**Survey of point defects in crystals that contain phosphorus with respect to change in volume per atom and maximum gap near the Fermi level**

This section reports calculated change in volume per atom and maximum gap near the Fermi level for 14 point defects in crystals that contain phosphorus. All values were obtained with PBEsol as implemented in the unnamed plane-wave code.

```
crystal      crystal structure                      defect  change in volume (%)  max. gap near the Fermi level (eV)
CdSiP2                   I-42d                       10% B                -2.177                                 1.2
GaIn3AsP3                   Cm  Zn-doped, cell of 32 atoms                -1.738                                 0.5
Al4Ga2As3P3               P3m1  Be-doped, cell of 48 atoms                -1.234                                 1.1
AlPO4                      I-4  Ga-doped, cell of 30 atoms                -1.220                                 5.5
RhP2                    P2_1/c  Fe-doped, cell of 36 atoms                -1.216                                 0.4
Al5GaAs2P4                P3m1                       5% Zn                -0.212                                 0.9
MgSnAsP             I2_12_12_1  In-doped, cell of 32 atoms                -0.026                                 0.9
AlGa3InBP6                  P1  As-doped, cell of 48 atoms                 0.458                                 1.0
CaFeP2O7                   P-1  As-doped, cell of 44 atoms                 1.185                                 0.6
MgGeP2                   I-42d  Te-doped, cell of 32 atoms                 2.288                                 0.9
BP                    wurtzite  Hg-doped, cell of 72 atoms                 2.346                                 0.5
Ga2AsP                   P-4m2  Te-doped, cell of 32 atoms                 2.362                                 0.9
CuPN2                    I-42d  Ge-doped, cell of 32 atoms                 5.724                                 0.5
AuPO4                     C2/c                    12.5% Se                13.364                                 1.9
```

No crystal in the table exceeds the change in volume per atom of AuPO4 with 12.5% Se, which is 13.364 %, and none falls below that of CdSiP2 with 10% B, which is -2.177 %. In this table, the change in volume per atom shows no clear dependence on the maximum gap near the Fermi level. The 3 crystals that contain oxygen have a mean change in volume per atom of 4.443 %, compared with 0.598 % for the remaining ones.